**Crystals that contain silicon: formation energies**

We calculated the formation energies of 15 crystals that contain silicon. The method was PW91, and the program was SIESTA 5.4.2. The calculations do not give the mean atomic mass. We obtain it from the formula.

```
crystal      structure  mean atomic mass (u)  formation energy (eV/atom)
Si9C             I-4m2                  26.5                      0.1645
SiGe5Sn2           R3m                  78.6                      0.0694
PdSi         CsCl type                  67.3                     -0.2447
PdSi         NiAs type                  67.3                     -0.3482
Na2Mg2SiSe        Pmm2                  33.6                     -0.3624
Pd3PtSi2Ge2         Pm                  89.5                     -0.4550
PtIr3Si2Ge2         Pm                 121.6                     -0.4592
TiNbSi4           F222                  42.2                     -0.5392
Zr2HfTiSi8        Amm2                  52.8                     -0.5832
Zr2SiGe3            Cm                  71.4                     -0.5905
PtSi              Pnma                 111.6                     -0.6304
Ti3Ni3Si2Ge        P-6                  49.8                     -0.7522
Ti3Pt3Si2Ge        P-6                  95.3                     -0.8852
Cs2SiSnO4        P-3m1                  59.6                     -1.2934
In2Si2O7          C2/m                  36.2                     -2.3360
```

Si9C has the highest formation energy in the table, 0.1645 eV/atom. In2Si2O7 has the lowest, -2.3360 eV/atom. In this table, the mean atomic mass and the formation energy show no clear relation. Not every crystal here may be possible to make. Calculations of this kind cannot tell, and some are known only on paper.